Computed band gap and effective electron mass for crystals of three elements

Here are 9 crystals of three elements, each with its band gap and effective electron mass as calculated using AM05 in Quantum ESPRESSO 7.5. Before any of these values were calculated, the structures were relaxed using r2SCAN.

| crystal | band gap (eV) | electron mass (mₑ) |
|---|---|---|
| MnCdSe2 (Cm) | 0.83 | 0.1 |
| GaBP2 (P-4m2) | 0.32 | 0.3 |
| LaTeCl (P4/nmm) | 0.57 | 0.4 |
| Na3BN2 (P2_1/c) | 1.83 | 0.5 |
| La2Se2S (P-3m1) | 1.76 | 0.6 |
| Na3GaF6 (Fm-3m) | 5.67 | 0.6 |
| Na3YF6 (Fm-3m) | 5.44 | 0.6 |
| Na3TlF6 (Fm-3m) | 3.53 | 0.6 |
| CsNbO3 (Amm2) | 3.73 | 1.4 |

CsNbO3 has the largest effective electron mass in the table, 1.4 mₑ, and MnCdSe2 the smallest effective electron mass, 0.1 mₑ. A larger effective electron mass tends to go with a larger band gap in this table. The trend is not without exceptions. The effective electron mass of CsNbO3 is larger than that of Na3GaF6, 1.4 mₑ compared with 0.6 mₑ, but the band gap of CsNbO3 is smaller: 3.73 eV against 5.67 eV.